**Table of surface energy, mean nearest-neighbour distance and minimum direct gap for films that contain aluminium**

Here are 12 films that contain aluminium with their surface energy, mean nearest-neighbour distance and minimum direct gap, calculated with PBEsol using VASP.

\begin{tabular}{lrrrrr}
\hline
crystal & crystal structure & film & surface energy (J/m²) & mean nearest-neighbour distance (Å) & minimum direct gap (eV) \\
\hline
AlGaO3(10-11) & R-3 & 8.1 Å & 1.90 & 1.81 & 2.80 \\
GaAl3N4(100) & Pmn2\_1 & 7.8 Å & 2.29 & 1.85 & 2.46 \\
Al4GaP5(11-20) & R3m & 3.9 Å & 0.78 & 2.29 & 2.23 \\
AlN(10-10) & P6\_3/mmc & 14.3 Å & 1.99 & 1.89 & 1.88 \\
AlGa2InP4(010) & Cm & 7.8 Å & 0.72 & 2.35 & 1.79 \\
AlInO3(11-20) & R3m & 6.5 Å & 1.36 & 1.88 & 1.69 \\
AlGa3As2P2(11-20) & R3m & 7.9 Å & 0.78 & 2.37 & 1.49 \\
InAlSb2(11-20) & P3m1 & 4.5 Å & 0.43 & 2.67 & 1.42 \\
GaAlP2(100) & Pmn2\_1 & 5.8 Å & 0.90 & 2.33 & 1.41 \\
AlGa3InAs5(010) & Imm2 & 4.1 Å & 0.56 & 2.42 & 1.31 \\
Al3In2SbAs4(11-20) & R3m & 8.4 Å & 0.60 & 2.50 & 1.25 \\
AlGa4As4P(100) & Imm2 & 8.0 Å & 0.75 & 2.40 & 0.98 \\
\hline
\end{tabular}

In terms of surface energy, the range runs from 0.43 J/m² for InAlSb2(11-20) up to 2.29 J/m² for GaAl3N4(100). Crystals with a higher surface energy mostly have a smaller mean nearest-neighbour distance, though not in every case. Against this, GaAl3N4(100) has a higher surface energy than AlGaO3(10-11) (2.29 J/m² against 1.90 J/m²), while its mean nearest-neighbour distance is larger: 1.85 Å against 1.81 Å. A mean surface energy of 0.67 J/m² holds for the 4 crystals that contain arsenic, compared with 1.30 J/m² for the others.